Table of band gaps for crystals of space group R-3m

For 6 crystals of space group R-3m, we report the band gaps as obtained from calculations with optB88-vdW, run in CP2K 2026.2. The geometries come from an earlier relaxation with r2SCAN+D3(BJ) and were kept as they were for the present calculations. The mean atomic mass listed here follows from the formula and is therefore independent of the calculations.

| crystal | band gap (eV) | mean atomic mass (u) |
|---|---|---|
| ZrTe2 | 0.00 | 115.5 |
| Sb8Se9 | 0.00 | 99.1 |
| ZrS2 | 0.96 | 51.8 |
| ZrO2 | 4.04 | 41.1 |
| Nb2CS2 | 0.00 | 52.4 |
| ZrSe2 | 0.41 | 83.1 |

In the series ZrO2 4.04 eV, ZrS2 0.96 eV, ZrSe2 0.41 eV, ZrTe2 0.00 eV, where only one element changes as it moves down its group, the band gap falls at every step. A larger band gap mostly goes together with a lower mean atomic mass in this set, with some exceptions. An example that runs the other way is ZrSe2, whose band gap of 0.41 eV is larger than the 0.00 eV of Nb2CS2, while its mean atomic mass, 83.1 u, is higher than the 52.4 u found for Nb2CS2.